Results for crystals that contain sodium: refractive index and minimum direct gap

For each of 10 crystals that contain sodium, the workflow calculated the refractive index and minimum direct gap with PBEsol, using VASP 6.6.1. The results are collected in the following table.

| crystal | structure | long-wavelength refractive index | minimum direct gap (eV) |
|---|---|---|---|
| NaRhO2 | R-3m | 2.60 | 1.37 |
| NaTi2BiO6 | P4mm | 2.42 | 2.39 |
| Na3PS4 | I-43m | 2.09 | 2.14 |
| Na2CaSe2 | Ibam | 2.04 | 2.06 |
| Na2CuBr3 | P-3m1 | 2.00 | 1.38 |
| Na6SeS2 | I4/mmm | 1.92 | 2.21 |
| Na2HgI4 | P-42m | 1.88 | 1.94 |
| Na3BrCl2 | P-3m1 | 1.64 | 4.17 |
| Na2MgC2O6 | R-3 | 1.59 | 4.52 |
| NaZnF3 | cubic perovskite | 1.50 | 5.33 |

As a broad tendency, the crystals with a larger minimum direct gap are the ones with a lower refractive index, though not in every case. The comparison between NaTi2BiO6 and Na2HgI4 departs from this pattern, since NaTi2BiO6 has the larger minimum direct gap, 2.39 eV against 1.94 eV, while its refractive index is higher, 2.42 against 1.88. Averaged over the 3 crystals that contain oxygen, the refractive index is 2.20. For the rest of the table the mean is 1.87. The crystals NaRhO2 and Na2CuBr3 have nearly the same minimum direct gap (1.37 eV and 1.38 eV) but clearly different values of refractive index, 2.60 and 2.00 respectively. The highest refractive index in this set belongs to NaRhO2 (2.60), and the lowest refractive index belongs to NaZnF3 (1.50).